The table below gives the density of states near the Fermi level, density, formation energy and mean nearest-neighbour distance for 14 crystals of space group Cmmm. All numbers come from PBE calculations run in VASP 6.6.1.

| crystal | DOS within 0.2 eV of the Fermi level (states/eV per atom) | density (g/cm³) | formation energy (eV/atom) | mean nearest-neighbour distance (Å) |
|---|---|---|---|---|
| Al4As3N | 0.35 | 4.4 | -0.137 | 2.320 |
| TaAl4W | 0.82 | 8.2 | 0.012 | 2.739 |
| HfSnSe4 | 0.21 | 6.2 | -0.664 | 2.668 |
| BeAl2Ni3 | 0.49 | 5.9 | -0.555 | 2.365 |
| TaBrN | 0.45 | 8.7 | -0.567 | 2.248 |
| IrWO4 | 0.28 | 10.7 | -1.360 | 1.987 |
| VRuO4 | 0.63 | 5.8 | -1.691 | 1.923 |
| Mn2AlP2 | 0.73 | 4.2 | -0.031 | 2.414 |
| TaW5 | 0.38 | 18.5 | -0.066 | 2.758 |
| Ga3Pt5 | 0.33 | 16.1 | -0.545 | 2.636 |
| TaVO4 | 0.51 | 7.3 | -2.585 | 2.003 |
| TaMo3 | 0.48 | 11.9 | -0.068 | 2.730 |
| HfTiC | 0.60 | 8.9 | -0.676 | 2.181 |
| HfTiC2 | 0.26 | 8.6 | -0.067 | 2.186 |

The mean nearest-neighbour distance ranges from 1.923 Å for VRuO4 to 2.758 Å for TaW5. Crystals with a higher formation energy tend to have a larger mean nearest-neighbour distance as well. This is a general trend and not a strict rule. The trend does not hold for HfTiC2 and HfSnSe4. HfTiC2 has a formation energy of -0.067 eV/atom, while HfSnSe4 has -0.664 eV/atom. However, HfTiC2 has a mean nearest-neighbour distance of 2.186 Å, which is smaller than the 2.668 Å of HfSnSe4. With PBE, volumes tend to be slightly too large. The densities then tend to be slightly too small.